Computed minimum direct gap and effective electron mass: single layers

The minimum direct gap and effective electron mass of 10 single layers in this table come from PBEsol calculations in Quantum ESPRESSO 7.5.

| crystal | minimum direct gap (eV) | electron mass (mₑ) |
|---|---|---|
| MgH2O2 | 3.27 | 0.74 |
| NaBiCl4 | 2.99 | 0.59 |
| ZnH2O2 | 2.23 | 0.55 |
| CdH2O2 | 2.19 | 0.44 |
| Sn4SeS7 | 1.37 | 0.35 |
| In2SbCl | 1.27 | 0.27 |
| In2SbI | 1.07 | 0.09 |
| Ge4TeSeS2 | 0.92 | 0.18 |
| VReTe4 | 0.79 | 0.55 |
| In2SbF | 0.67 | 0.04 |

Crystals with a larger minimum direct gap mostly have a larger effective electron mass as well. The trend fails for In2SbCl against VReTe4. Minimum direct gap: 1.27 eV and 0.79 eV. Effective electron mass: 0.27 mₑ and 0.55 mₑ. So In2SbCl has the larger minimum direct gap, yet its effective electron mass is smaller.